**Defect formation energy and gap between filled and empty levels for a set of point defects in crystals that contain oxygen**

In the table below, 8 point defects in crystals that contain oxygen are listed together with their defect formation energy and gap between filled and empty levels, which were calculated with PBE using Quantum ESPRESSO.

| crystal | crystal structure | defect | defect formation energy (eV) | gap between filled and empty levels (eV) |
|---|---|---|---|---|
| YAlO3 | R3 | Al-on-Y antisite (site 1 of 2), cell of 40 atoms | 3.2 | 3.94 |
| ScInCu2O4 | P2/m | In-on-Sc antisite, cell of 32 atoms | 4.9 | 1.06 |
| LiO | P6_3/mmc | Li interstitial, cell of 33 atoms | 2.3 | 0.97 |
| La2O3 | P-3m1 | O vacancy (6-fold site), cell of 29 atoms | 6.1 | 0.59 |
| Ni2SiO4 | spinel | Si vacancy, cell of 27 atoms | 7.3 | 0.04 |
| BaSrTi2O6 | R3m | Sr interstitial, cell of 31 atoms | 4.3 | 0.00 |
| ZrHf3O8 | P2/m | Hf vacancy (site 2 of 2), cell of 23 atoms | 17.0 | 0.00 |
| Al3InO6 | R3 | Al vacancy (site 2 of 3), cell of 39 atoms | 11.6 | 0.00 |

For most entries, a larger gap between filled and empty levels is accompanied by a lower defect formation energy. This does not hold for the O vacancy in La2O3 and the Sr interstitial in BaSrTi2O6. The gap between filled and empty levels of the O vacancy in La2O3 is larger (0.59 eV against 0.00 eV), but its defect formation energy is higher (6.1 eV against 4.3 eV). The defects are neutral, and their energies refer to atoms exchanged with the pure elements.